### Band gap, volume per atom and density of crystals that contain calcium

Here we look at 13 crystals that contain calcium. Their band gap, volume per atom and density were calculated in SIESTA 5.4.2 with vdW-DF-C09, and the table below shows the results. The mean atomic mass in the table is not a result of the calculations, since it follows directly from the chemical formula.

```
crystal              band gap (eV)  volume per atom (Å³)  density (g/cm³)  mean atomic mass (u)
Ca2ZnN2 (I4/mmm)               0.6                  15.7              3.7                    35
CaH2 (fluorite)                0.0                  13.0              1.8                    14
CaSiF6 (Fm-3m)                 7.4                  15.3              2.5                    23
Ca2ZnWO6 (P2_1/c)              3.1                  11.6              6.1                    43
CaNi2 (cubic Laves)            0.0                  14.7              5.9                    52
CaSe (rock salt)               2.1                  25.3              3.9                    60
SrCaSn (Pnma)                  0.2                  33.7              4.0                    82
CaSi2 (I4_1/amd)               0.0                  20.3              2.6                    32
CaPbF6 (Fm-3m)                 3.1                  20.0              3.7                    45
Ca2TiSnO6 (Fm-3m)              3.2                  12.4              4.6                    34
Ca2TaBiO6 (P2_1/c)             0.3                  13.9              6.8                    57
Ca2NbPbO6 (P4/mmm)             0.0                  14.4              5.5                    48
Ca3SiO (Pm-3m)                 0.0                  20.3              2.7                    33
```

If you plot the density against the mean atomic mass, most points follow a rising trend, so a higher mean atomic mass usually means a higher density. Not every pair follows the trend. Compare CaSe and Ca2ZnWO6: the mean atomic mass is 60 u for CaSe and 43 u for Ca2ZnWO6, while the density is 3.9 g/cm³ and 6.1 g/cm³, so here the density is lower for the crystal whose mean atomic mass is higher.

Although the atoms of CaSe are heavier, it is the less dense of the two, because they take up more room: 25.3 Å³ per atom against 11.6 Å³ for Ca2ZnWO6. Since density is the mean atomic mass divided by the volume per atom, this larger volume accounts for the result. If we split the table into the 3 crystals that contain silicon and the remaining ones, the mean density is 2.6 g/cm³ for the first group and 4.6 g/cm³ for the second. The density is highest for Ca2TaBiO6, at 6.8 g/cm³, and lowest for CaH2, at 1.8 g/cm³.